### Results for crystals of two elements: formation energy and mean nearest-neighbour distance

For 16 crystals of two elements, the table gives the formation energy and mean nearest-neighbour distance as calculated with MACE-MPA-0. The calculations were run in MACE. Unlike the other columns, the mean atomic mass needs no calculation, since it is fixed by the formula alone.

```
crystal             formation energy (eV/atom)  mean atomic mass (u)  mean nearest-neighbour distance (Å)
SnC (wurtzite)                           0.736                 65.36                                 2.19
AsP4 (I4/mmm)                            0.372                 39.76                                 2.33
NiRu (R-3m)                              0.172                 79.88                                 2.59
CoCu3 (P-6m2)                            0.084                 62.39                                 2.53
RuW (Amm2)                               0.074                142.45                                 2.69
Sn5Sb (Cm)                               0.023                119.22                                 3.07
RhPb (P6/mmm)                           -0.063                155.06                                 2.81
CuPt3 (Cu3Au type)                      -0.104                162.20                                 2.75
LiHg3 (P6_3/mmc)                        -0.191                152.18                                 3.02
ZrSn2 (Cmcm)                            -0.420                109.55                                 2.98
Al2Co (P4/mmm)                          -0.425                 37.63                                 2.43
MoB2 (R-3m)                             -0.450                 39.19                                 1.94
CdS (rock salt)                         -0.513                 72.23                                 2.75
YBi2 (Cmce)                             -0.573                168.96                                 3.20
Na2Te (P6_3/mmc)                        -0.885                 57.86                                 3.17
Ru2O3 (C2/c)                            -0.886                 50.03                                 2.03
```

In this table, a higher mean atomic mass mostly goes along with a larger mean nearest-neighbour distance. This does not hold for RuW and Na2Te. Although RuW has the higher mean atomic mass of the two (142.45 u against 57.86 u), its mean nearest-neighbour distance is smaller, at 2.69 Å against 3.17 Å. CuPt3 and Sn5Sb also depart from the tendency: the mean atomic mass is higher for CuPt3 (162.20 u) than for Sn5Sb (119.22 u), whereas the mean nearest-neighbour distance is smaller for CuPt3 (2.75 Å) than for Sn5Sb (3.07 Å). At 3.20 Å, the mean nearest-neighbour distance of YBi2 is the largest in this set, while MoB2 has the smallest mean nearest-neighbour distance, 1.94 Å.